## Table of formation energy and Debye temperature for crystals of space group P4/mmm

Below are the formation energy and Debye temperature of 9 crystals of space group P4/mmm. Every value was computed with MACE-MPA-0 using MACE.

<table>
<tr><th>crystal</th><th>formation energy (eV/atom)</th><th>elastic Debye temperature (K)</th></tr>
<tr><td>Sc2CoSn</td><td>−0.465</td><td>313.69</td></tr>
<tr><td>TaP4</td><td>−0.289</td><td>435.75</td></tr>
<tr><td>TiTaC2</td><td>−0.821</td><td>715.07</td></tr>
<tr><td>Ba2Sn3PbO9</td><td>−2.054</td><td>444.55</td></tr>
<tr><td>CaTiSO2</td><td>−2.553</td><td>619.02</td></tr>
<tr><td>KYTi2O6</td><td>−3.122</td><td>678.99</td></tr>
<tr><td>GaAuBi2</td><td>0.065</td><td>81.31</td></tr>
<tr><td>ZrHf5N6</td><td>−1.804</td><td>465.01</td></tr>
<tr><td>In2CoNi</td><td>0.010</td><td>302.04</td></tr>
</table>

- A higher Debye temperature tends to go with a lower formation energy, although not in every case.
- This does not hold for TiTaC2 and Ba2Sn3PbO9. The Debye temperature of TiTaC2 is higher (715.07 K against 444.55 K), but its formation energy of −0.821 eV/atom is higher than the −2.054 eV/atom of Ba2Sn3PbO9.
- In this set, KYTi2O6 has the lowest formation energy, at −3.122 eV/atom, and GaAuBi2 the highest formation energy, at 0.065 eV/atom.
- The mean formation energy is −2.576 eV/atom for the 3 crystals that contain oxygen and −0.551 eV/atom for all the others.